# Results for crystals that contain boron: volume per atom and melting point

The volume per atom and melting point given here for 10 crystals that contain boron were obtained by calculation, with r2SCAN as the method and VASP as the code. A machine-learned potential gave a first melting point, which was then corrected to r2SCAN.

| crystal | volume per atom (Å³) | melting point (K) |
|---|---|---|
| BP (zinc blende) | 11.635 | 2501.1 |
| WB (Cmcm) | 10.375 | 2696.8 |
| MoB (Cmcm) | 10.330 | 2708.8 |
| OsB2 (Pmmn) | 9.198 | 2144.1 |
| ReB2 (Pmmn) | 9.177 | 2369.9 |
| VB (Cmcm) | 8.989 | 2983.1 |
| RuB2 (Pmmn) | 8.978 | 1875.2 |
| RuB2 (P6_3/mmc) | 8.887 | 1840.1 |
| NiB (Pnma) | 7.923 | 1284.0 |
| CoB (Pnma) | 7.566 | 1882.0 |

The two properties tend to move together: where the melting point is higher, the volume per atom is usually larger too. One exception is VB compared with BP. Although the melting point of VB is higher, at 2983.1 K against 2501.1 K, its volume per atom of 8.989 Å³ is smaller than the 11.635 Å³ of BP. Among all entries, VB shows the highest melting point and NiB the lowest melting point, with values of 2983.1 K and 1284.0 K respectively.